## A table of computed maximum atomic spin moments for crystals of space group P6/mmm

Computed values of the maximum atomic spin moments are given for 13 crystals of space group P6/mmm. We used r2SCAN within VASP. We used structures relaxed previously with PBEsol. Unlike the other columns, the mean atomic mass comes from the formula.

| crystal | max. spin moment of an atom (μB) | mean atomic mass (u) |
|---|---|---|
| GdCo3Ni2 | 6.6 | 75.2 |
| EuAg2Au3 | 6.6 | 159.8 |
| EuAu5 | 6.5 | 189.5 |
| ErSi2 | 2.7 | 74.5 |
| FeSn | 2.4 | 87.3 |
| FeCoSn2 | 2.4 | 88.0 |
| HfMn6Ge6 | 2.4 | 72.6 |
| ZnCo | 1.5 | 62.2 |
| CoRuSn2 | 1.1 | 99.4 |
| Ni | 0.7 | 58.7 |
| ScNi5 | 0.5 | 56.4 |
| YNi5 | 0.4 | 63.7 |
| LaNi5 | 0.4 | 72.1 |

A higher mean atomic mass usually goes with a larger maximum atomic spin moment in this set. An exception appears for CoRuSn2 and ErSi2. Their mean atomic masses are 99.4 u and 74.5 u, so the mean atomic mass of CoRuSn2 is higher. Their maximum atomic spin moments are 1.1 μB and 2.7 μB, so the maximum atomic spin moment of CoRuSn2 is smaller. A similar mean atomic mass does not imply a similar maximum atomic spin moment here. GdCo3Ni2 and ErSi2 have mean atomic masses of 75.2 u and 74.5 u but maximum atomic spin moments of 6.6 μB and 2.7 μB.